The table below lists volume per atom and formation energy for 9 crystals of space group C2/c that contain aluminium, calculated with PBE in VASP. The mean atomic mass in the table is not a result of the calculations. It follows directly from the chemical formula.

```
crystal	volume per atom (Å³)	mean atomic mass (u)	formation energy (eV/atom)
LiAlSi2O6	10.06	18.61	-2.789
YScAlN3	11.77	33.81	-1.414
Al2Ni	13.47	37.55	-0.365
BaMn2Al9	19.30	40.84	-0.025
Y2Mn2AlB2	14.73	48.04	-0.308
La2AlFe2B2	15.99	62.59	-0.219
La2AlCo2B2	16.22	63.47	-0.256
Pr2AlCo2	20.30	85.33	-0.233
Er2Cr2Al	21.08	93.10	0.130
```

The highest formation energy in the table is that of Er2Cr2Al, at 0.130 eV/atom, and the lowest is that of LiAlSi2O6, at -2.789 eV/atom. The data show that a larger volume per atom is usually found alongside a higher formation energy. An exception is found in BaMn2Al9 and Pr2AlCo2: the formation energy of BaMn2Al9 is higher (-0.025 eV/atom against -0.233 eV/atom), but its volume per atom of 19.30 Å³ is smaller than the 20.30 Å³ of Pr2AlCo2.